## Values of surface energy and mean nearest-neighbour distance across films with (001) faces

The table lists the surface energy and mean nearest-neighbour distance of 12 films with (001) faces, calculated with MEAM in LAMMPS.

```
crystal        crystal structure    film  surface energy (J/m²)  mean nearest-neighbour distance (Å)
Mg(001)                      fcc  11.3 Å                    0.8                                3.174
Ag(001)                      fcc  18.2 Å                    1.0                                2.857
Cu(001)                      fcc   8.9 Å                    1.4                                2.521
NiCu6(001)                  C2/m  22.5 Å                    1.4                                2.517
NiPt3(001)                  C2/c   4.4 Å                    1.7                                2.638
Ni3Pt2(001)                 C2/m   8.4 Å                    2.0                                2.483
MnFe2Co2(001)               C2/m  13.3 Å                    2.2                                2.408
V4Pd5(001)                I4/mmm   5.5 Å                    2.3                                2.680
VNi2(001)                   Immm  11.4 Å                    2.4                                2.524
NbC(001)               rock salt  11.2 Å                    2.5                                2.226
Pt2Mo(001)                  Immm   8.4 Å                    2.6                                2.692
Rh(001)                      fcc   3.8 Å                    2.9                                2.687
```

The highest surface energy belongs to Rh(001) (2.9 J/m²), the lowest to Mg(001) (0.8 J/m²). The data give no clear link between the mean nearest-neighbour distance and the surface energy. The mean nearest-neighbour distance of Cu(001), 2.521 Å, is close to that of VNi2(001), 2.524 Å. Their surface energies, 1.4 J/m² and 2.4 J/m², are not.